## Computed ionisation energy, electron affinity, mean nearest-neighbour distance and band gap for films that contain germanium

The 11 films that contain germanium in the table below were calculated with r2SCAN in the unnamed plane-wave code, and for each we give the ionisation energy, electron affinity, mean nearest-neighbour distance and band gap.

| crystal | crystal structure | film | ionisation energy (eV) | electron affinity (eV) | mean nearest-neighbour distance (Å) | band gap (eV) |
|---|---|---|---|---|---|---|
| CaMgGe(110) | half-Heusler | 4.8 Å | 3.31 | 2.49 | 2.7790 | 0.82 |
| Mg4SiGe(101) | P4/mmm | 10.9 Å | 3.37 | 2.64 | 2.7132 | 0.73 |
| Ge2SnTe2S(010) | Cm | 8.4 Å | 4.83 | 3.89 | 2.5869 | 0.93 |
| Ga2GeTe(110) | I-42d | 12.6 Å | 4.81 | 3.99 | 2.5041 | 0.82 |
| Ti2Pt2SiGe(11-20) | R3m | 8.3 Å | 4.32 | 4.15 | 2.4802 | 0.16 |
| TiNiGe(110) | half-Heusler | 9.9 Å | 4.29 | 4.15 | 2.3755 | 0.15 |
| CuGeAsSe(11-20) | R3m | 7.9 Å | 5.15 | 4.76 | 2.3707 | 0.39 |
| Cu2GeSe2S(100) | Cmc2_1 | 11.5 Å | 4.93 | 4.25 | 2.2781 | 0.68 |
| GeSn3C2(11-20) | P3m1 | 7.6 Å | 4.59 | 4.15 | 2.2263 | 0.44 |
| Li2GeO3(100) | Cmc2_1 | 9.7 Å | 6.46 | 1.94 | 1.7882 | 4.52 |
| SiGeN2O(100) | P2_1 | 4.8 Å | 7.11 | 3.80 | 1.6476 | 3.31 |

Of all the entries, CuGeAsSe(11-20) reaches the largest electron affinity (4.76 eV), while Li2GeO3(100) has the smallest electron affinity (1.94 eV). On the whole, the electron affinity falls as the band gap rises. One departure concerns Ge2SnTe2S(010) and Mg4SiGe(101). With 0.93 eV, Ge2SnTe2S(010) has a larger band gap than Mg4SiGe(101) with 0.73 eV, but its electron affinity is larger: 3.89 eV compared with 2.64 eV.